**Films that contain iron compared by net spin moment per atom and work function**

Values: net spin moment per atom and work function of 8 films that contain iron, obtained from PBEsol calculations run in VASP 6.6.1. Structures: relaxed with PBE before these calculations.

```json
[
  {"crystal": "Ti2V3Fe5(110)", "crystal structure": "–", "film": "10 Å, Ti at the surface", "net moment per atom (μB)": 0.069, "work function (eV)": 4.30},
  {"crystal": "Fe3Co(010)", "crystal structure": "Cmmm", "film": "8.1 Å", "net moment per atom (μB)": 2.413, "work function (eV)": 4.91},
  {"crystal": "Fe2Ni(10-10)", "crystal structure": "P-3m1", "film": "7.0 Å", "net moment per atom (μB)": 1.933, "work function (eV)": 4.80},
  {"crystal": "Fe3CoPt(0001)", "crystal structure": "–", "film": "8 Å, Pt at the surface", "net moment per atom (μB)": 2.096, "work function (eV)": 4.92},
  {"crystal": "Fe2CoAg(110)", "crystal structure": "Pmmm", "film": "8.6 Å", "net moment per atom (μB)": 1.837, "work function (eV)": 4.76},
  {"crystal": "V3Al2Fe5(110)", "crystal structure": "–", "film": "10 Å, Al at the surface", "net moment per atom (μB)": 0.180, "work function (eV)": 4.79},
  {"crystal": "Sr2FeO4(001)", "crystal structure": "–", "film": "12 Å, Sr at the surface", "net moment per atom (μB)": 0.475, "work function (eV)": 2.60},
  {"crystal": "FeSb2(001)", "crystal structure": "Pnnm", "film": "8.3 Å", "net moment per atom (μB)": 0.534, "work function (eV)": 4.36}
]
```

The work function is largest for Fe3CoPt(0001), at 4.92 eV, and smallest for Sr2FeO4(001), at 2.60 eV. Crystals with a larger net spin moment per atom mostly have a larger work function as well.

FeSb2(001) goes against this: its net spin moment per atom is larger than that of V3Al2Fe5(110) (0.534 μB against 0.180 μB), yet its work function is smaller (4.36 eV against 4.79 eV). Averaged over the 3 crystals that contain cobalt, the work function is 4.86 eV, against 4.17 eV for the remainder.